Minimum direct gaps of crystals of two elements

For 14 crystals of two elements, the table reports minimum direct gaps as obtained from calculations with r2SCAN+rVV10. These calculations were carried out in VASP 6.6.1. The crystal structures were relaxed beforehand with PBE. The column of mean atomic masses is derived from the formulas, not from the calculations.

| crystal | structure | minimum direct gap (eV) | mean atomic mass (u) |
|---|---|---|---|
| TiO2 | I4_1/amd | 2.78 | 27 |
| PbTe | rock salt | 1.09 | 167 |
| SiO2 | C222_1 | 6.02 | 20 |
| GeO2 | P3_221 | 3.64 | 35 |
| AlP | zinc blende | 3.71 | 29 |
| SiO2 | P3_221 | 6.50 | 20 |
| Ta2O5 | I4/mmm | 2.06 | 63 |
| NbN | I4_1md | 0.84 | 53 |
| MgS | P6_3mc | 3.96 | 28 |
| La2O3 | Ia-3 | 3.95 | 65 |
| SnC | wurtzite | 1.05 | 65 |
| GeO2 | P3_121 | 3.71 | 35 |
| SnO2 | P3_221 | 2.30 | 50 |
| Si3Ge | R3 | 0.95 | 39 |

The minimum direct gap ranges from 0.84 eV for NbN to 6.50 eV for SiO2 (P3_221). Crystals with a higher mean atomic mass tend to have a smaller minimum direct gap. A counterexample is found in La2O3 and Si3Ge. With 65 u against 39 u, La2O3 has the higher mean atomic mass. With 3.95 eV against 0.95 eV, its minimum direct gap is still larger than that of Si3Ge. The series SiO2 (P3_221) 6.50 eV, GeO2 (P3_221) 3.64 eV, SnO2 2.30 eV differs only in one element, taken from successive rows of one group. Along it, the minimum direct gap decreases at each step. A mean minimum direct gap of 3.87 eV is found for the 8 crystals that contain oxygen. The other crystals give a mean of 1.93 eV.